### Computed density and mean nearest-neighbour distance for a set of crystals of space group P-3m1

The following table gives 7 crystals of space group P-3m1 together with their density and mean nearest-neighbour distance, as obtained from MACE-MPA-0 calculations run in MACE 0.3.16. The mean atomic mass in the table is not a calculated result. It follows directly from the chemical formula.

```
crystal     mean atomic mass (u)  density (g/cm³)  mean nearest-neighbour distance (Å)
Ba2MgO3                     57.8            5.487                                2.553
Sc2VN3                      30.5            4.879                                2.159
WMoC2                       76.0           12.144                                2.198
Zr2TiSe6                    78.2            6.034                                2.686
Sr2NbSbTe6                 115.6            5.548                                3.010
Si5C                        25.4            2.475                                2.143
Na2PdC2                     35.3            3.143                                1.974
```

If you sort the table by mean atomic mass, you will find that a higher mean atomic mass generally means a larger mean nearest-neighbour distance. One exception is worth pointing out: WMoC2 has a higher mean atomic mass than Ba2MgO3 (76.0 u against 57.8 u), but its mean nearest-neighbour distance is smaller, 2.198 Å compared with 2.553 Å. The mean nearest-neighbour distance is largest for Sr2NbSbTe6 (3.010 Å) and smallest for Na2PdC2 (1.974 Å).